For 14 point defects in crystals that contain chlorine, this entry gives distance to the site's neighbours and change in volume per atom as obtained from SevenNet-l3i5+D3(BJ) calculations in SevenNet.

```
crystal	crystal structure	defect	mean distance to neighbours (Å)	change in volume (%)
CsRbCl2	P4/mmm	I-doped, cell of 32 atoms	3.5805	2.8
K4NaCl5	R-3m	I-doped, cell of 30 atoms	3.3208	2.6
K2NaCl3	P-3m1	Rb-doped, cell of 24 atoms	3.1793	1.4
CaCl2	R-3m	Br-doped, cell of 48 atoms	2.8865	0.7
Cd2PCl	P3m1	5.56% Bi	2.6650	0.9
MgCl2	CdI2 type	Au-doped, cell of 27 atoms	2.6066	1.4
LaClO	P4/nmm	F-doped, cell of 24 atoms	2.4865	1.0
Cu2BrCl	P4_2cm	Ag-doped, cell of 32 atoms	2.4738	1.9
HfNCl	R-3m	25% O, +1.6% biaxial strain in the (0001) plane	2.4193	-4.6
HfTiCl8	P2	S-doped, cell of 30 atoms	2.3905	-1.0
BeCl2	Ibam	25% Te	2.3647	13.9
Cs4ZnCl6	Im-3m	S-doped, cell of 33 atoms	2.3014	-0.1
ZnCl2	P4_2/nmc	Ga-doped, cell of 24 atoms	2.2605	1.7
AlClO	Pmmn	N-doped, cell of 24 atoms	1.8673	2.2
```

The distance to the site's neighbours ranges from 1.8673 Å for N-doped AlClO to 3.5805 Å for I-doped CsRbCl2. Across these crystals, changes in volume per atom and distances to the site's neighbours vary without evident connection.